The volume per atom, basal-plane thermal expansion coefficient at 300 K and elastic constant C12 of 10 crystals of two elements in this table come from PBEsol calculations in VASP.

\begin{tabular}{lrrrr}
\hline
crystal & structure & volume per atom (Å³) & basal-plane thermal expansion coefficient at 300 K (×10⁻⁶/K) & C12 (GPa) \\
\hline
Si3Ge & P3m1 & 20.618 & 3 & 50.1 \\
CdS & P6\_3mc & 24.812 & 3 & 53.2 \\
TiAs & NiAs type & 17.124 & 6 & 72.2 \\
LiIr & WC type & 13.143 & 6 & 207.1 \\
IrRu2 & CdI2 type & 13.597 & 7 & 206.7 \\
HfO2 & P4\_2/nmc & 10.790 & 9 & 244.9 \\
Hg2Ir & P4/mmm & 21.146 & 9 & 38.0 \\
Hf2Cd & I4/mmm & 20.911 & 12 & 27.9 \\
YC2 & I4/mmm & 13.463 & 13 & 88.1 \\
InF3 & R-3c & 15.015 & 44 & -8.3 \\
\hline
\end{tabular}

HfO2 has the highest elastic constant C12 in the table, 244.9 GPa, and InF3 the lowest, -8.3 GPa. Crystals with a higher elastic constant C12 mostly have a smaller volume per atom. CdS does not fit this trend. Its elastic constant C12 is higher than that of InF3 (53.2 GPa against -8.3 GPa), yet its volume per atom is larger (24.812 Å³ against 15.015 Å³).